We calculated the band gaps of 6 crystals of space group I-42d. The method was WC, and the program was ABINIT. The atomic positions and cells had been relaxed with PBEsol before these runs. The mean atomic mass is not a calculated result. It follows from the formula.

```
crystal  band gap (eV)  mean atomic mass (u)
SiO2             5.931                    20
MgSiN2           3.404                    20
MgSiP2           1.152                    29
AlAgS2           1.778                    50
MgSiAs2          1.071                    51
AlAgSe2          1.044                    73
```

Crystals with a higher mean atomic mass mostly have a smaller band gap. There are exceptions. Among the departures from this tendency is AlAgS2. Its mean atomic mass of 50 u exceeds the 29 u of MgSiP2, whereas its band gap (1.778 eV) is larger than the 1.152 eV found for MgSiP2.